Band gap and mean nearest-neighbour distance of single layers

Here 15 single layers appear with their band gap and mean nearest-neighbour distance, each computed with revTPSS using VASP.

| crystal | band gap (eV) | mean nearest-neighbour distance (Å) |
|---|---|---|
| WMoS4 | 1.8 | 2.40 |
| C | 0.0 | 1.42 |
| PbBi2Te4 | 1.1 | 3.13 |
| W2MoTe3Se2S | 1.4 | 2.55 |
| Ge2Bi2S5 | 0.7 | 2.72 |
| Bi2Te3 | 1.1 | 3.10 |
| WMoTe4 | 1.2 | 2.71 |
| Si | 0.0 | 2.25 |
| SiP | 1.9 | 2.27 |
| Ge2Bi2Te5 | 0.9 | 3.01 |
| PbS | 1.7 | 2.68 |
| Si2GeP3 | 1.8 | 2.28 |
| GeP | 1.7 | 2.35 |
| Cd2SeS | 0.5 | 2.69 |
| AgBiSb2Se6 | 0.7 | 2.59 |

PbBi2Te4 has the largest mean nearest-neighbour distance in the table, 3.13 Å, and C the smallest, 1.42 Å. The table reveals no clear link between the band gap and the mean nearest-neighbour distance.